The table below gives the minimum optical phonon frequency, elastic constant C13 and Young's modulus of 13 crystals of space group P-3m1, calculated with PET-MAD-S 1.6 in UPET. Of the quantities tabulated, only the mean atomic mass is obtained from the formula rather than calculated.

| crystal | mean atomic mass (u) | min. optical phonon at Γ (cm⁻¹) | C13 (GPa) | Young's modulus (GPa) |
|---|---|---|---|---|
| Ti2NbN3 | 38.44 | 142.10 | 210.3 | 344 |
| Ta5NbC6 | 89.14 | 67.56 | 190.9 | 346 |
| Zr3HfMo2N6 | 60.68 | 72.50 | 190.5 | 366 |
| HfTa5C6 | 96.28 | 69.04 | 186.9 | 364 |
| Ti3CN2 | 30.60 | 173.44 | 155.9 | 408 |
| NbMo2 | 94.94 | 166.31 | 122.8 | 196 |
| Ti3Ta3Al2C4 | 65.70 | 56.79 | 92.1 | 297 |
| AgAuPd6Sn4 | 118.18 | 27.32 | 79.1 | 66 |
| NaLiTa2O4 | 56.98 | 56.00 | 41.1 | 257 |
| Al2CdCu | 57.48 | 47.43 | 40.4 | 77 |
| Mg2PbSe3 | 82.12 | 57.31 | 37.0 | 88 |
| BaSrMg4Sb4 | 80.92 | 45.79 | 20.4 | 63 |
| KAgBr2 | 76.69 | 55.38 | 18.4 | 23 |

On balance, a higher minimum optical phonon frequency goes with a higher Young's modulus in this set. One departure from the trend involves NbMo2 and Ta5NbC6. The minimum optical phonon frequency is 166.31 cm⁻¹ for NbMo2 and 67.56 cm⁻¹ for Ta5NbC6, whereas the Young's modulus is 196 GPa and 346 GPa respectively, so the Young's modulus of NbMo2 is lower despite its higher minimum optical phonon frequency. Ti3Ta3Al2C4 and Mg2PbSe3 have almost the same minimum optical phonon frequency (56.79 cm⁻¹ and 57.31 cm⁻¹) but a clearly different Young's modulus (297 GPa and 88 GPa). Among the crystals that contain nitrogen, 3 in all, the mean minimum optical phonon frequency comes to 129.35 cm⁻¹, whereas the other entries give a mean of 64.89 cm⁻¹.